## Elastic constant C12, density, shear modulus and elastic constant C44 in crystals that contain oxygen from calculations

The table below gives the elastic constant C12, density, shear modulus and elastic constant C44 for 13 crystals that contain oxygen. All numbers come from rigid-ion Morse calculations run in LAMMPS 22 Jul 2025.

| crystal | structure | C12 (GPa) | density (g/cm³) | shear modulus (GPa) | C44 (GPa) |
|---|---|---|---|---|---|
| MgZn2SiO5 | P4/nmm | 71 | 4.626 | 74.48 | 95 |
| BaSr2Sn3O9 | P-3m1 | 93 | 6.587 | 92.13 | 92 |
| MnSnO3 | R32 | 100 | 6.134 | 71.02 | 76 |
| CoO | rock salt | 107 | 6.516 | 94.48 | 107 |
| AlCuSn2O6 | R3 | 108 | 6.799 | 67.83 | 53 |
| CoNi5O6 | P-3m1 | 113 | 6.709 | 112.00 | 110 |
| ZrTiMn2O6 | R3 | 116 | 4.880 | 66.47 | 51 |
| NiO | rock salt | 117 | 6.746 | 116.03 | 117 |
| BaGeO3 | cubic perovskite | 160 | 7.134 | 95.61 | 160 |
| ZrGeO4 | I4_1/amd | 165 | 5.338 | 73.31 | 47 |
| MgAl4CoO8 | F-43m | 179 | 4.036 | 81.72 | 122 |
| Al2NiO4 | spinel | 193 | 4.474 | 82.76 | 124 |
| GeO2 | Pa-3 | 214 | 6.487 | 121.74 | 120 |

Crystals with a higher shear modulus tend to have a higher elastic constant C44 as well. This is a general trend and not a strict rule. Comparing CoNi5O6 and Al2NiO4 shows an exception. The shear modulus is higher for CoNi5O6 (112.00 GPa) than for Al2NiO4 (82.76 GPa). The elastic constant C44, however, is lower for CoNi5O6 (110 GPa) than for Al2NiO4 (124 GPa). Of all crystals in the table, GeO2 has the highest shear modulus, at 121.74 GPa. ZrTiMn2O6 has the lowest shear modulus, at 66.47 GPa.